# Point defects in crystals that contain niobium: defect formation energy, maximum shift of a host atom and outward shift of the neighbours

For 12 point defects in crystals that contain niobium, the defect formation energy, maximum shift of a host atom and outward shift of the neighbours were calculated with PBE+D3(BJ) using VASP 6.6.1, and the results are collected in the following table.

| crystal | crystal structure | defect | defect formation energy (eV) | max. shift of a host atom (Å) | mean outward shift of neighbours (Å) |
|---|---|---|---|---|---|
| TaNbPdS6 | Cm | S vacancy (site 2 of 6), cell of 26 atoms | 2.75 | 0.20 | 0.098 |
| NbMo3SeS7 | P3m1 | S vacancy (site 3 of 7), cell of 35 atoms | 3.39 | 0.08 | 0.012 |
| TaNbTe2S2 | P-6m2 | Te vacancy, cell of 23 atoms | 1.94 | 0.28 | -0.247 |
| NbW2MoS8 | Pmm2 | S vacancy (site 4 of 4), cell of 23 atoms | 3.66 | 0.04 | -0.032 |
| Nb2W2SeS7 | Pm | S vacancy (site 2 of 7), cell of 23 atoms | 3.31 | 0.16 | -0.097 |
| TaNbSe3S | P3m1 | S-on-Ta antisite (next to 6 Se), cell of 36 atoms | 3.91 | 0.21 | 0.086 |
| TiNbSnS6 | P3m1 | Sn vacancy, cell of 35 atoms | 2.97 | 1.07 | -0.080 |
| TaNbSe2S2 | P-6m2 | Nb vacancy, cell of 23 atoms | 5.91 | 0.09 | 0.080 |
| NbSeS | P-3m1 | Se vacancy, cell of 23 atoms | 2.28 | 0.41 | 0.148 |
| NbSnS4 | P2/m | Sn-on-S antisite (next to 2 Nb and 1 Sn), cell of 24 atoms | 0.62 | 0.49 | 0.200 |
| NbMoS4 | P-6m2 | S vacancy (next to 3 Nb), cell of 23 atoms | 2.79 | 0.27 | 0.120 |
| NbPBr | P-6m2 | P-on-Nb antisite (next to 6 P), −0.75% biaxial strain in the (0001) plane, cell of 24 atoms | 1.98 | 0.54 | 0.514 |

Among the crystals in the table, the Nb vacancy in TaNbSe2S2 has the highest defect formation energy, at 5.91 eV, and the Sn-on-S antisite in NbSnS4 the lowest, at 0.62 eV. Crystals with a higher defect formation energy tend to have a smaller maximum shift of a host atom, although the relation is not strict. A case that does not fit is that of the Sn vacancy in TiNbSnS6 and the Te vacancy in TaNbTe2S2. The defect formation energy is 2.97 eV for the Sn vacancy in TiNbSnS6 and 1.94 eV for the Te vacancy in TaNbTe2S2, and the maximum shift of a host atom is 1.07 Å and 0.28 Å, so the crystal with the higher defect formation energy here has the larger maximum shift of a host atom. The mean defect formation energy is 3.76 eV among the 5 crystals that contain selenium and 2.39 eV among those that do not.